Below, the mean nearest-neighbour distance and surface energy are listed for 8 films with (10-10) faces that contain silver. These values were obtained from calculations with EAM in LAMMPS 22 Jul 2025.

| crystal | crystal structure | film | mean nearest-neighbour distance (Å) | surface energy (J/m²) |
|---|---|---|---|---|
| Ag(10-10) | hcp | 7.5 Å | 2.85 | 0.66 |
| AlAg(10-10) | P-3m1 | 5.1 Å | 2.80 | 0.98 |
| AgAu(10-10) | R-3m | 6.8 Å | 2.77 | 1.07 |
| Ag2Au7(10-10) | P-31m | 8.6 Å | 2.75 | 1.07 |
| Ag2Pd7(10-10) | P-31m | 8.3 Å | 2.69 | 1.53 |
| CoAg(10-10) | NiAs type | 6.9 Å | 2.56 | 1.08 |
| Cu2Ag(10-10) | P-3m1 | 11.7 Å | 2.54 | 1.07 |
| NiCu2Ag(10-10) | P-3m1 | 6.9 Å | 2.53 | 1.22 |

The mean nearest-neighbour distance and the surface energy broadly run in opposite directions: the crystals with a larger mean nearest-neighbour distance mostly have a lower surface energy. Against this tendency, Ag2Pd7(10-10) has a larger mean nearest-neighbour distance than Cu2Ag(10-10) (2.69 Å against 2.54 Å) and still a higher surface energy (1.53 J/m² against 1.07 J/m²). The mean nearest-neighbour distance is largest for Ag(10-10) (2.85 Å) and smallest for NiCu2Ag(10-10) (2.53 Å).